Crystals that contain potassium: formation energy, mean nearest-neighbour distance and band gap

We report here the formation energy, mean nearest-neighbour distance and band gap of 8 crystals that contain potassium, as calculated at the PBEsol level in Quantum ESPRESSO.

\begin{tabular}{lrrrr}
\hline
crystal & structure & formation energy (eV/atom) & mean nearest-neighbour distance (Å) & band gap (eV) \\
\hline
RbKInCuCl6 & F-43m & -1.377 & 2.67 & 0.00 \\
KLaHf2O6 & P4/mmm & -3.355 & 2.20 & 3.48 \\
K2Sn2O3 & R-3m & -1.483 & 2.31 & 0.97 \\
KSnP & P6\_3/mmc & -0.094 & 2.99 & 0.00 \\
K2NaAs & P6\_3/mmc & -0.370 & 3.25 & 0.21 \\
KLiNb2O6 & R3 & -2.572 & 1.98 & 2.74 \\
KHF2 & R-3m & -2.365 & 1.52 & 6.74 \\
KHf2BiO6 & Fm-3m & -2.596 & 2.21 & 0.96 \\
\hline
\end{tabular}

Broadly speaking, the formation energy follows the mean nearest-neighbour distance: where one is larger, the other is usually higher. KLaHf2O6 and KHF2 depart from this pattern: with 2.20 Å against 1.52 Å, KLaHf2O6 has the larger mean nearest-neighbour distance, yet its formation energy of -3.355 eV/atom is lower than the -2.365 eV/atom found for KHF2. At -0.094 eV/atom, the formation energy of KSnP is the highest in the set. The lowest value, -3.355 eV/atom, belongs to KLaHf2O6.